Computed volume per atom and lattice parameter c for crystals of space group P6_3/mcm

Here are the volume per atom and lattice parameter c I calculated for 8 crystals of space group P6_3/mcm, using PBEsol as implemented in SIESTA 5.4.2. The mean atomic mass is listed only for reference, since it follows from the formula rather than from the calculations.

| crystal | mean atomic mass (u) | volume per atom (Å³) | c (Å) |
|---|---|---|---|
| Sr5Bi3 | 133.1 | 37.266 | 7.38 |
| Hf5Si3 | 122.1 | 18.031 | 5.44 |
| Zr3Ti2Si3 | 56.7 | 17.175 | 5.29 |
| Hf3Ti2Si3 | 89.4 | 16.699 | 5.23 |
| Nb5Si3 | 68.6 | 15.988 | 5.23 |
| Ta5Si3 | 123.6 | 15.763 | 5.22 |
| Ti2Nb3Si3 | 57.3 | 15.411 | 5.09 |
| Ti5Si3 | 40.4 | 15.155 | 5.08 |

Sr5Bi3 comes out with the largest volume per atom in the table (37.266 Å³), and Ti5Si3 with the smallest volume per atom (15.155 Å³). The lattice parameter c and the volume per atom broadly go together here, so that a larger lattice parameter c usually comes with a larger volume per atom.